**Minimum direct gap, effective electron mass and formation energy across crystals of space group Immm**

Here are 8 crystals of space group Immm with their minimum direct gap, effective electron mass and formation energy. The values come from PBE calculations run in SIESTA. No calculation is behind the mean atomic mass. It is read off the formula.

```
crystal    minimum direct gap (eV)  electron mass (mₑ)  mean atomic mass (u)  formation energy (eV/atom)
Na3Ag2F5                      1.42                0.51                    38                      -2.128
K2ZnO2                        0.65                0.39                    35                      -1.259
Y2InN3                        1.41                0.37                    56                      -1.244
K2MgO2                        1.13                0.36                    27                      -1.621
HfSiGe2O8                     1.82                0.28                    40                      -2.135
Ca2Zn3O5                      1.51                0.28                    36                      -1.965
SiGe2SnO8                     1.41                0.23                    35                      -1.638
YGa2N3                        0.65                0.09                    45                      -0.660
```

The largest effective electron mass belongs to Na3Ag2F5 (0.51 mₑ), the smallest to YGa2N3 (0.09 mₑ). I don't see any clear relation between formation energy and effective electron mass in this table.